In this section I turn to 19 crystals that contain sulfur. Their band gaps, as listed below, come from calculations with HSE06 that I carried out in the unnamed plane-wave code. The atomic positions and cell shapes are those obtained by an earlier relaxation with PBE. I have included the mean atomic mass for reference. It is taken from the formula, not computed.

<table>
<tr><th>crystal</th><th>band gap (eV)</th><th>mean atomic mass (u)</th></tr>
<tr><td>CdHgTeS (P-4m2)</td><td>0.5</td><td>118.16</td></tr>
<tr><td>Pb6Te3SeS2 (P31m)</td><td>1.4</td><td>147.42</td></tr>
<tr><td>Zr2PtSnS8 (C2/m)</td><td>1.4</td><td>62.73</td></tr>
<tr><td>Zn3Hg3Te2Se3S (P31m)</td><td>0.6</td><td>110.17</td></tr>
<tr><td>VPbS3 (P6_3/mmc)</td><td>0.0</td><td>70.86</td></tr>
<tr><td>RuS2 (Pa-3)</td><td>1.6</td><td>55.06</td></tr>
<tr><td>MgZn3Se2S2 (P3m1)</td><td>2.5</td><td>55.31</td></tr>
<tr><td>KGdIr2S6 (P4/mmm)</td><td>0.0</td><td>77.31</td></tr>
<tr><td>NbVS4 (Pmma)</td><td>0.0</td><td>45.35</td></tr>
<tr><td>KCrP2S7 (C2)</td><td>2.9</td><td>34.31</td></tr>
<tr><td>NbCu3SeS3 (R3m)</td><td>2.5</td><td>57.34</td></tr>
<tr><td>MoTeS (F-43m)</td><td>0.0</td><td>85.20</td></tr>
<tr><td>LuAgSO (I-4m2)</td><td>0.7</td><td>82.72</td></tr>
<tr><td>HgS (P3_221)</td><td>2.8</td><td>116.33</td></tr>
<tr><td>ZrTiS4 (P-4m2)</td><td>1.0</td><td>44.56</td></tr>
<tr><td>Au2BiSbS4 (Cc)</td><td>2.0</td><td>106.61</td></tr>
<tr><td>Sn4Te2SeS5 (Cm)</td><td>0.0</td><td>80.78</td></tr>
<tr><td>Tl3AsS3 (R3m)</td><td>1.9</td><td>112.03</td></tr>
<tr><td>LiAgS (I4/mmm)</td><td>2.9</td><td>48.96</td></tr>
</table>

I have looked for a pattern linking mean atomic mass and band gap in these data and found none that is clear. The mean band gap is 0.5 eV for the 5 crystals that contain tellurium and 1.6 eV for all the others. I find CdHgTeS and HgS almost equal in mean atomic mass (118.16 u and 116.33 u), yet far apart in band gap (0.5 eV and 2.8 eV).